Table: densities of states near the Fermi level of crystals that contain yttrium

I've put the densities of states near the Fermi level of 8 crystals that contain yttrium into the table below. The figures come from TPSS calculations run in VASP 6.6.1. The structures had already been relaxed with PBEsol before any of these calculations. The mean atomic masses come straight from the chemical formulae rather than from the calculations.

```
crystal    structure  mean atomic mass (u)  DOS within 0.2 eV of the Fermi level (states/eV per atom)
YTlCdN2         Pmm2                 86.74                                                      0.043
YB6            Pm-3m                 21.97                                                      0.119
Y2GaBP4           Pm                 47.78                                                      0.130
Y2GaBAs4          Pm                 69.75                                                      0.157
KYCu2O4         Amm2                 39.89                                                      0.255
Y2GaBSb4          Pm                 93.17                                                      0.299
Y2CdPdSn4     P4/mmm                108.94                                                      0.445
BaY2Zr         P-6m2                101.59                                                      1.305
```

Of all the crystals here, BaY2Zr has the highest density of states near the Fermi level (1.305 states/eV per atom) and YTlCdN2 the lowest (0.043 states/eV per atom). In most cases a higher density of states near the Fermi level goes with a higher mean atomic mass, although there are exceptions. There are exceptions, such as KYCu2O4 compared with YTlCdN2. The density of states near the Fermi level is higher for KYCu2O4, at 0.255 states/eV per atom rather than 0.043 states/eV per atom, and yet the mean atomic mass is lower, at 39.89 u rather than 86.74 u. The density of states near the Fermi level increases consistently along Y2GaBP4 0.130 states/eV per atom, Y2GaBAs4 0.157 states/eV per atom, Y2GaBSb4 0.299 states/eV per atom, in which one element is exchanged for the one below it in the same group.